Calculated elastic constant C11, lattice parameter a and Debye temperature for crystals of the CsCl type

The table lists the elastic constant C11, lattice parameter a and Debye temperature of 15 crystals of the CsCl type, calculated with PET-OMAD-S in UPET.

```
crystal  C11 (GPa)   a (Å)  elastic Debye temperature (K)
BeNi           237  2.5848                            590
OsSi           495  2.9343                            438
GaRu           297  2.9881                            408
MgRh           180  3.0813                            400
ZrRu           332  3.2295                            371
ScCu           126  3.2094                            357
ScCd            85  3.4840                            265
ScAu           142  3.3537                            241
InPd           150  3.2478                            238
CaCd            50  3.7667                            227
RbCl            43  3.8867                            195
LiTl            44  3.4159                            167
RbBr            36  4.0735                            157
SrTl            31  4.0277                            127
RbI             28  4.3528                            124
```

For most crystals, the larger the lattice parameter a, the lower the Debye temperature. ScCd and InPd go against this. ScCd has the larger lattice parameter a (3.4840 Å against 3.2478 Å), yet its Debye temperature, 265 K, is higher than that of InPd, 238 K. The mean Debye temperature is 159 K among the 3 crystals that contain rubidium and 319 K among the others. In RbCl 195 K, RbBr 157 K, RbI 124 K, each step down the group lowers the Debye temperature.